### Properties of crystals of four elements: band gap and effective electron mass

Listed here are 12 crystals of four elements together with their band gap and effective electron mass. All values were obtained from PBE calculations carried out in CP2K 2026.2. Whether every one of these crystals can actually be made is not settled by such calculations. Some are known only on paper.

| crystal | band gap (eV) | electron mass (mₑ) |
|---|---|---|
| LaLuAl2O6 (Imm2) | 4.5 | 0.8 |
| Ca2ZrTiO6 (P4mm) | 3.0 | 0.8 |
| KNaSb2O6 (R3) | 2.5 | 0.4 |
| Na6IBrO2 (P4/mmm) | 1.9 | 0.3 |
| Zr2SnPbO6 (Pmm2) | 1.7 | 0.3 |
| BaCuAgO2 (C2/c) | 1.7 | 1.1 |
| K2CaZrO4 (F-43m) | 1.5 | 0.5 |
| SiGeSn2O8 (Pm) | 1.1 | 0.2 |
| Mg2ZrSnS6 (R3) | 0.9 | 0.4 |
| AlGaBSb3 (C222_1) | 0.5 | 0.1 |
| Ge2BiSbSe5 (Cm) | 0.3 | 0.2 |
| Al2GaB3As6 (Cm) | 0.3 | 0.3 |

In most cases, a crystal with a larger band gap than another also has the larger effective electron mass of the two. The tendency does not hold for Na6IBrO2 and K2CaZrO4: Na6IBrO2 has the larger band gap of the two, 1.9 eV against 1.5 eV, but its effective electron mass, 0.3 mₑ, is smaller than that of K2CaZrO4, 0.5 mₑ. Separating the 8 crystals that contain oxygen from the rest gives mean band gap values of 2.2 eV and 0.5 eV respectively.